## Results for crystals of four elements, band gaps

Calculated here with revPBE in PySCF 2.15.1: band gaps of 10 crystals of four elements, one row per crystal. Relaxation of the structures was done separately, with PBEsol, ahead of these runs. Unlike the other columns, the mean atomic mass was not obtained from the calculations. It follows from the formula.

```
crystal             mean atomic mass (u)  band gap (eV)
HgPbTeS (P4/mmm)                   141.9          0.000
CdPbTeS (Pmm2)                     119.8          0.000
TiNbRhMo (F-43m)                    84.9          0.000
AlIn3As3P (Pm)                      78.4          0.411
NbPb2AsO6 (Pmm2)                    67.8          0.000
Al2In2As3P (Pm)                     67.4          0.993
K5AuAsP (P6_3mc)                    62.3          0.661
Al3InAs3P (Pm)                      56.4          1.437
Ba2FeTeO6 (Fm-3m)                   55.4          0.000
Rb2LiInCl6 (Fm-3m)                  50.5          2.960
```

There is a general tendency for a higher mean atomic mass to come with a smaller band gap. An exception is AlIn3As3P against Ba2FeTeO6. Its mean atomic mass is higher (78.4 u against 55.4 u), yet its band gap is larger (0.411 eV against 0.000 eV). Although Al3InAs3P and Ba2FeTeO6 hardly differ in mean atomic mass (56.4 u versus 55.4 u), their band gap values, 1.437 eV and 0.000 eV, are clearly different. Among the 4 crystals that contain indium, the mean band gap comes to 1.450 eV, while the others have a mean of 0.110 eV. These calculations do not show whether all of these crystals can be made. Some exist only on paper.